Crystals of space group Pm: mean nearest-neighbour distance and formation energy

The table below lists the mean nearest-neighbour distance and formation energy of 10 crystals of space group Pm, which we calculate with SevenNet-l3i5 in SevenNet 0.13.0.

| crystal | mean nearest-neighbour distance (Å) | formation energy (eV/atom) |
|---|---|---|
| Ge11Sn5 | 2.558 | 0.042 |
| Ge3SnTe2Se2 | 2.753 | -0.202 |
| Co3PdSi3Ge | 2.316 | -0.455 |
| NiPt7Si4Ge4 | 2.443 | -0.562 |
| Pd3IrSi4 | 2.433 | -0.582 |
| La2MnCoSiGe | 2.587 | -0.590 |
| PdPt3Si4 | 2.451 | -0.651 |
| YSc4Al2InN8 | 2.152 | -1.355 |
| Zn6AlGa3O12 | 1.970 | -1.704 |
| Si2GeSnO8 | 1.850 | -2.017 |

The mean nearest-neighbour distance is largest for Ge3SnTe2Se2, at 2.753 Å, and smallest for Si2GeSnO8, at 1.850 Å. In most cases, a crystal with a higher formation energy also has a larger mean nearest-neighbour distance. Compared with La2MnCoSiGe, Co3PdSi3Ge has a higher formation energy, -0.455 eV/atom against -0.590 eV/atom, but a mean nearest-neighbour distance that is smaller, 2.316 Å against 2.587 Å.

Not every crystal here is known to exist outside of calculations, and this kind of calculation cannot settle whether it can be made.